I calculated the ionisation energy, band gap and surface energy of 14 films with (100) faces with r2SCAN. The program used was VASP. The results are collected in the table.

```
crystal          crystal structure    film  ionisation energy (eV)  band gap (eV)  surface energy (J/m²)
InCl(100)                     Cmcm   4.3 Å                   5.765          2.898                  0.120
Ca3H2I4(100)                I4/mmm   8.9 Å                   6.600          3.749                  0.147
SnPb2Te2Se(100)               Imm2   8.9 Å                   4.504          0.738                  0.246
Cd3Se2S(100)                 I-4m2   8.6 Å                   6.041          1.831                  0.379
NbVBi2O8(100)                I-4m2   3.7 Å                   7.582          3.689                  0.413
In3SbAsP(100)                 Imm2  10.9 Å                   4.859          0.778                  0.536
La2SbTe3(100)               P4/nmm   8.8 Å                   4.754          0.371                  0.610
AlGa4As5(100)                 Imm2   8.1 Å                   5.299          1.360                  0.751
SrBiClO2(100)                 Cmcm   8.5 Å                   5.981          2.038                  1.022
ZrGeO4(100)                   Cmmm  13.1 Å                   8.094          1.629                  1.023
TiGeO4(100)                P-42_1m   6.8 Å                   8.364          2.816                  1.047
Ga2In3P5(100)                   C2   9.0 Å                   4.734          1.340                  1.198
SrHfO3(100)                   Pnma   5.8 Å                   5.143          3.702                  1.327
YScN2(100)                  P4/nmm   6.7 Å                   3.180          1.302                  2.285
```

Crystals with a higher ionisation energy tend to have a larger band gap as well. This is a general trend and not a strict rule. One exception can be seen when ZrGeO4(100) is compared with SrHfO3(100). ZrGeO4(100) has the higher ionisation energy, 8.094 eV against 5.143 eV. But its band gap is smaller, 1.629 eV against 3.702 eV. The mean ionisation energy differs between two groups. It is 7.033 eV for the 5 crystals that contain oxygen. It is 5.082 eV for the others. The highest ionisation energy in the table belongs to TiGeO4(100) (8.364 eV). The lowest ionisation energy belongs to YScN2(100) (3.180 eV).